Minimum direct gap and density for a set of crystals that contain scandium

The minimum direct gap and density of 9 crystals that contain scandium were obtained from LDA calculations run in CP2K, and the results are tabulated here.

```
crystal      structure  minimum direct gap (eV)  density (g/cm³)
ScBO3             R-3c                      4.3             3.57
ScAlAs2           P3m1                      1.6             3.73
Sc3SbTe3Se3         Pm                      0.8             5.50
YSc3In3N7          R3m                      1.5             6.62
Sc3InN4           Pmm2                      1.5             4.80
ScGaO3              Cm                      2.9             4.97
ScInN2          P4/mmm                      1.0             6.67
Sc2GaN3           P3m1                      2.6             4.30
Sc3InN4           C2/m                      1.4             5.64
```

Where the density was higher, the minimum direct gap was usually smaller. One counterexample was YSc3In3N7, whose density of 6.62 g/cm³ was higher than that of Sc3SbTe3Se3, at 5.50 g/cm³. Its minimum direct gap, 1.5 eV, was nevertheless larger than the 0.8 eV found for Sc3SbTe3Se3. A mean minimum direct gap of 1.4 eV was found for the 4 crystals that contain indium, compared with 2.4 eV for the remaining ones.